Below are calculated values of Poisson's ratio, mean nearest-neighbour distance and bulk modulus for 10 crystals of three elements. All calculations used PBE+D3 in VASP 6.6.1.

```
crystal          structure  Poisson's ratio  mean nearest-neighbour distance (Å)  bulk modulus (GPa)
CsCuCl3   cubic perovskite            0.288                                 2.69               37.91
LaHS                P4/nmm            0.265                                 2.63               75.62
ZnSiN2                R-3m            0.283                                 1.99              240.56
CsCaCl3   cubic perovskite            0.255                                 2.94               28.39
Zn2TeS               P-4m2            0.306                                 2.44               60.17
CsPbCl3   cubic perovskite            0.303                                 3.07               26.91
Al3SbAs2             I-4m2            0.263                                 2.52               63.40
ZnGeN2                R-3m            0.299                                 2.09              198.66
LiAsSe2               C2/m            0.218                                 2.50               27.69
CsHgCl3   cubic perovskite            0.328                                 2.91               33.00
```

The Poisson's ratio ranges from 0.218 for LiAsSe2 to 0.328 for CsHgCl3. The Poisson's ratio does not follow the mean nearest-neighbour distance in any clear way here. CsCaCl3 and CsHgCl3 have nearly the same mean nearest-neighbour distance (2.94 Å and 2.91 Å) but clearly different Poisson's ratios (0.255 and 0.328).